### A table of mean nearest-neighbour distance, formation energy and density for crystals of space group R-3m

We used VASP 6.6.1 with PBE+D3(BJ) to calculate the mean nearest-neighbour distance, formation energy and density of 7 crystals of space group R-3m. The table shows what came out. We did not need any calculation for the mean atomic mass, because it comes straight from the formula.

| crystal | mean atomic mass (u) | mean nearest-neighbour distance (Å) | formation energy (eV/atom) | density (g/cm³) |
|---|---|---|---|---|
| Ca3As2O8 | 30.6 | 1.8409 | -2.33 | 3.985 |
| Sc2Bi2S3 | 86.3 | 2.6435 | -0.73 | 5.905 |
| PbBi6Se10 | 132.4 | 2.9206 | -0.42 | 7.786 |
| Bi3Se4 | 134.7 | 2.9132 | -0.33 | 7.900 |
| GaGeTe | 90.0 | 2.5206 | -0.21 | 5.418 |
| As8Se9 | 77.1 | 2.6455 | -0.11 | 5.779 |
| P4Te3 | 72.4 | 2.6494 | 0.18 | 5.619 |

Crystals with a larger mean nearest-neighbour distance mostly also have a higher density. P4Te3 and Sc2Bi2S3 depart from this pattern. The mean nearest-neighbour distance is larger for P4Te3 (2.6494 Å) than for Sc2Bi2S3 (2.6435 Å), yet the density of P4Te3, at 5.619 g/cm³, is lower than the 5.905 g/cm³ found for Sc2Bi2S3. The mean nearest-neighbour distance ranges from 1.8409 Å for Ca3As2O8 up to 2.9206 Å for PbBi6Se10.